Using SevenNet-l3i5+D3(BJ) in SevenNet 0.13.0, we calculated the volume per atom and density of 10 crystals that contain zinc, and the results are collected in the table below. Mean atomic masses come straight from the formulae rather than from the calculations.

| crystal | volume per atom (Å³) | mean atomic mass (u) | density (g/cm³) |
|---|---|---|---|
| Mg3ZnO4 (Pm-3m) | 9.49 | 25.3 | 4.4 |
| Zn4CdS5 (R3m) | 20.56 | 53.4 | 4.3 |
| Zn4Se3S (R3m) | 21.92 | 66.3 | 5.0 |
| MgZn3Se4 (Cm) | 23.59 | 67.0 | 4.7 |
| ZnCdSe2 (P-4m2) | 25.59 | 83.9 | 5.4 |
| ZnSnSe2 (R3m) | 26.80 | 85.5 | 5.3 |
| Zn3PbTe2Se2 (Cm) | 27.98 | 102.1 | 6.1 |
| MgZnHgTe3 (C222_1) | 32.05 | 112.2 | 5.8 |
| ZnIn2Te4 (I-4) | 32.88 | 115.1 | 5.8 |
| ZnPbTe2 (P-4m2) | 36.31 | 131.9 | 6.0 |

The density spans the range from 4.3 g/cm³ for Zn4CdS5 to 6.1 g/cm³ for Zn3PbTe2Se2. Where the mean atomic mass is higher, the density is usually higher as well.

One pair that breaks the pattern is ZnIn2Te4 and Zn3PbTe2Se2. Although ZnIn2Te4 has a higher mean atomic mass (115.1 u, compared with 102.1 u for Zn3PbTe2Se2), its density is lower (5.8 g/cm³, compared with 6.1 g/cm³). The volume per atom explains why ZnIn2Te4 falls behind Zn3PbTe2Se2 on density despite its heavier atoms. At 32.88 Å³ against 27.98 Å³, the extra room more than offsets the extra mass. Those 4 crystals that contain tellurium come out at 5.9 g/cm³ for the mean density, and the remaining crystals at 4.8 g/cm³.